Crystals of space group Pmc2_1, with computed mean nearest-neighbour distance, band gap and density

Calculations with AM05 in SIESTA 5.4.2 were carried out for 8 crystals of space group Pmc2_1, and the resulting mean nearest-neighbour distance, band gap and density are tabulated below.

```
crystal	mean nearest-neighbour distance (Å)	band gap (eV)	density (g/cm³)
CoCuSiGe	2.31	0.000	7.236
TaInSeS	2.60	0.000	7.688
AlNi2As	2.35	0.000	6.993
ZnGeN2	1.91	1.391	6.043
MgZnO2	1.98	2.091	4.199
TaNbO5	1.86	2.577	4.891
LiHS	1.76	3.395	1.373
AlBN2	1.66	3.957	3.375
```

At one end of the range lies TaInSeS, whose mean nearest-neighbour distance of 2.60 Å is the largest in the table. At the other end lies AlBN2, with 1.66 Å. Crystals with a larger band gap are generally found to have a smaller mean nearest-neighbour distance, although the trend is not followed in every case. An exception to this is found in MgZnO2 and ZnGeN2. The band gap of MgZnO2 is larger (2.091 eV against 1.391 eV), yet its mean nearest-neighbour distance is larger, at 1.98 Å compared with 1.91 Å.